**Crystals that contain niobium: longitudinal speed of sound, minimum optical phonon frequency, Young's modulus and elastic constant C33**

The calculations used PET-OMat-S in UPET and cover 12 crystals that contain niobium. For each, the table gives the longitudinal speed of sound, minimum optical phonon frequency, Young's modulus and elastic constant C33.

| crystal | structure | longitudinal speed of sound (km/s) | min. optical phonon at Γ (cm⁻¹) | Young's modulus (GPa) | C33 (GPa) |
|---|---|---|---|---|---|
| NbSi2C3 | I-4m2 | 7.96 | 167.86 | 170.90 | 326.44 |
| NbVN | P3m1 | 6.95 | 152.52 | 233.50 | 369.59 |
| NbAl2Co | I-4m2 | 5.83 | 134.32 | 110.88 | 172.08 |
| NbAl2Co | P4/mmm | 6.57 | 123.43 | 188.98 | 248.13 |
| Sc2TaNbN4 | P-6m2 | 8.01 | 118.77 | 461.00 | 490.37 |
| TiNbO4 | I4_1md | 7.89 | 116.76 | 212.43 | 343.62 |
| NbAlC2 | R-3m | 8.54 | 109.64 | 329.63 | 417.73 |
| ZrTiNb2N4 | R3m | 7.56 | 105.38 | 297.88 | 373.27 |
| ZrTi3Nb2N6 | P3m1 | 8.10 | 92.14 | 332.70 | 394.75 |
| TiNbMo2O10 | P4mm | 5.22 | 88.41 | 90.50 | 50.28 |
| Nb2PbC | P6_3/mmc | 4.74 | 52.34 | 180.98 | 192.91 |
| TiNb4Ru5 | P4/mmm | 5.59 | -37.46 | 168.70 | 288.93 |

Across the table, the elastic constant C33 spans from 50.28 GPa for TiNbMo2O10 up to 490.37 GPa for Sc2TaNbN4. In most cases, the crystals with the higher elastic constant C33 also have the higher Young's modulus. A departure from this pattern appears for NbSi2C3 and NbAl2Co (P4/mmm). The elastic constant C33 is higher for NbSi2C3 (326.44 GPa) than for NbAl2Co (P4/mmm) (248.13 GPa), yet the Young's modulus is lower for NbSi2C3 (170.90 GPa) than for NbAl2Co (P4/mmm) (188.98 GPa). The mean elastic constant C33 is 407.00 GPa among the 4 crystals that contain nitrogen and 255.02 GPa among the others. A negative value in the phonon table stands for an imaginary frequency. Such a mode signals that this form of the structure is not stable.